Band gaps of crystals of three elements from calculation

Using Quantum ESPRESSO 7.5, we computed the band gaps of 8 crystals of three elements at the vdW-DF3-opt2 level. The results are listed in the table. The column for the mean atomic mass contains values derived from the chemical formulae, not from the calculations.

| crystal | band gap (eV) | mean atomic mass (u) |
|---|---|---|
| AlBN2 (P3m1) | 4.2 | 16.5 |
| Si5SnN8 (I-4) | 3.1 | 26.5 |
| MgZnS2 (P-4m2) | 2.5 | 38.5 |
| Ge2As2O (Cmc2_1) | 0.4 | 62.2 |
| GeBi2Se4 (R3m) | 0.2 | 115.2 |
| AlWO4 (Cmmm) | 0.0 | 45.8 |
| Sn3Te2Se (P-3m1) | 0.0 | 115.1 |
| VPdPt (Pmmm) | 0.0 | 117.5 |

A larger band gap is, for most of the crystals, accompanied by a lower mean atomic mass. This trend is not without exceptions. GeBi2Se4 has a larger band gap than AlWO4 (0.2 eV against 0.0 eV), yet its mean atomic mass is higher (115.2 u against 45.8 u).